For 11 crystals of space group R3 I calculated the minimum direct gaps with HSE06@PBE in GPAW. The results are in the table that follows. Before these calculations, all structures had been relaxed with PBEsol. The column with the mean atomic mass comes from the formula alone.

| crystal | mean atomic mass (u) | minimum direct gap (eV) |
|---|---|---|
| AlGa3O6 | 33.2 | 5.227 |
| Zn2GeSnO6 | 41.8 | 3.253 |
| Nb2GeO6 | 39.4 | 3.603 |
| Al3InO6 | 29.2 | 5.508 |
| GeSn6C5 | 70.4 | 0.783 |
| Cd2SiSnO6 | 46.8 | 3.325 |
| ZnCdSi2S6 | 42.6 | 2.454 |
| B6PN5 | 13.8 | 5.156 |
| Na2Li2Ta3NbO12 | 44.4 | 5.155 |
| Nb2PbO6 | 54.3 | 4.548 |
| CsCdP3O6 | 39.5 | 4.634 |

Crystals with a higher mean atomic mass tend to have a smaller minimum direct gap, though not in every case. One exception is Na2Li2Ta3NbO12: its mean atomic mass is higher than that of Nb2GeO6 (44.4 u against 39.4 u), yet its minimum direct gap is larger (5.155 eV against 3.603 eV). Nb2PbO6 and Zn2GeSnO6 do not follow the tendency either. With 54.3 u against 41.8 u, Nb2PbO6 has the higher mean atomic mass, but its minimum direct gap is larger, at 4.548 eV compared with 3.253 eV for Zn2GeSnO6.

Whether all of these crystals can actually be made is not something these calculations show. Some of them exist only on paper.